Each of the 14 crystals of space group P3m1 in the table was calculated with LDA in SIESTA, and the table gives the resulting elastic constant C12, effective electron mass and elastic constant C33.

```
crystal      C12 (GPa)  electron mass (mₑ)  C33 (GPa)
MgBeO2             113                 0.4        307
Ga2CS               67                 0.4        179
MgHg2S3             55                 0.1         90
Zn2PI               46                 0.2         63
Zn2TeSe             44                 0.1        112
LiAlS2              44                 0.3         68
Mg2Cd2TeSe3         43                 0.1         76
SiSeS               42                 0.3         37
ScGaSb2             33                 0.5         90
AlSiPS              30                 0.4         30
Mg2BrCl3            20                 0.3         31
NaLi5As2            20                 0.3         74
Ca2SbI              20                 0.6         58
Li4I3Cl             17                 0.4         23
```

The highest elastic constant C12 in the table belongs to MgBeO2 (113 GPa), the lowest to Li4I3Cl (17 GPa). In most pairs of crystals, the one with the higher elastic constant C33 also has the higher elastic constant C12. The comparison of ScGaSb2 with Zn2PI runs against the tendency: the elastic constant C33 of ScGaSb2 is higher (90 GPa against 63 GPa), whereas its elastic constant C12 is lower (33 GPa against 46 GPa). Likewise, NaLi5As2 has the higher elastic constant C33 when set against SiSeS, at 74 GPa versus 37 GPa, while its elastic constant C12, at 20 GPa, is lower than the 42 GPa of SiSeS.